We used UPET with PET-OMat-S to calculate the volume per atom and elastic constant C13 of 16 crystals of space group I4_1md. The table shows the values. Unlike the other columns, the mean atomic mass comes from the formula, not from the calculations.

| crystal | mean atomic mass (u) | volume per atom (Å³) | C13 (GPa) |
|---|---|---|---|
| TiNbCN | 41.7 | 10.6 | 133.81 |
| NbN | 53.5 | 11.1 | 151.25 |
| ZrNbCN | 52.5 | 11.9 | 124.48 |
| ScTaO4 | 48.3 | 12.2 | 124.88 |
| TaNbO4 | 56.3 | 12.2 | 159.55 |
| MoSnO4 | 46.4 | 12.3 | 145.28 |
| TiMoN | 52.6 | 12.4 | 141.15 |
| WMoC | 97.3 | 12.6 | 161.61 |
| TiMoC | 51.9 | 12.9 | 121.04 |
| WP | 107.4 | 14.7 | 156.04 |
| NbP | 61.9 | 16.2 | 116.31 |
| B2TeS2 | 42.7 | 17.1 | 30.15 |
| NbAs | 83.9 | 17.9 | 108.09 |
| YRhAs | 88.9 | 20.3 | 111.76 |
| LiAlGe | 35.5 | 20.7 | 35.79 |
| LaInAs | 109.6 | 28.5 | 33.16 |

Where the elastic constant C13 is higher, the volume per atom is usually smaller. For WMoC and TiNbCN the order is not as expected. WMoC has a higher elastic constant C13 (161.61 GPa against 133.81 GPa) and a larger volume per atom (12.6 Å³ against 10.6 Å³). Down the group, the elastic constant C13 falls at each step: NbN 151.25 GPa, NbP 116.31 GPa, NbAs 108.09 GPa. The elastic constant C13 is highest for WMoC and lowest for B2TeS2. Averaged over the 3 crystals that contain arsenic, the elastic constant C13 is 84.34 GPa. The other crystals average 123.18 GPa.